**Table of density of states near the Fermi level and Fermi velocity for elemental crystals**

Calculations with LDA+SOC in Elk 10.4.9 supplied the density of states near the Fermi level and Fermi velocity shown below for 11 elemental crystals. The geometries were taken from an earlier relaxation with PBE.

```
crystal,structure,DOS within 0.2 eV of the Fermi level (states/eV per atom),mean Fermi velocity (×10⁵ m/s)
W,bcc,0.456,7.735
Al,fcc,0.401,15.178
Fe,bcc,0.997,3.750
Sb,fcc,0.708,13.016
Ti,bcc,2.287,3.003
Co,fcc,1.219,3.483
In,Pm-3m,0.564,12.793
Au,fcc,0.311,12.545
Ni,fcc,1.767,2.703
Ta,bcc,1.431,5.719
Cu,hcp,0.336,9.521
```

The density of states near the Fermi level ranges from 0.311 states/eV per atom for Au to 2.287 states/eV per atom for Ti. The density of states near the Fermi level and the Fermi velocity broadly move in opposite directions: where the former is higher, the latter is usually lower. One exception is Sb: its density of states near the Fermi level of 0.708 states/eV per atom is higher than the 0.336 states/eV per atom of Cu, but its Fermi velocity, 13.016 ×10⁵ m/s, is higher than that of Cu, 9.521 ×10⁵ m/s.